# Computed net spin moment per atom and work function of films that contain chromium

For 9 films that contain chromium, we calculated the net spin moment per atom and work function with PBEsol, using SIESTA 5.4.2. The results are given below. The crystal structures had been relaxed with PBE before these calculations.

```
crystal         crystal structure                    film  net moment per atom (μB)  work function (eV)
VCrBC(110)                      –  8 Å, Cr at the surface                       0.0               4.853
CrMoSiGe(001)                P2_1                   9.7 Å                       0.3               4.140
Cr3Fe2B5(001)                   –  7 Å, Fe at the surface                       0.4               4.721
ZrTiCrN3(010)                Imm2                   8.8 Å                       0.4               2.965
CrAgSe2(11-20)                R3m                   7.5 Å                       0.8               4.966
CrNiTe2(010)                 Imm2                  17.1 Å                       0.8               4.477
Cr3Se4(001)                  C2/m                  17.2 Å                       1.4               4.828
CrSb(10-10)             NiAs type                  13.9 Å                       1.5               4.780
CrTe(11-20)             NiAs type                   8.2 Å                       2.0               4.335
```

Ordering the crystals by net spin moment per atom does not produce a recognizable trend in the work function. CrTe(11-20) has the largest net spin moment per atom in the table, and VCrBC(110) has the smallest net spin moment per atom.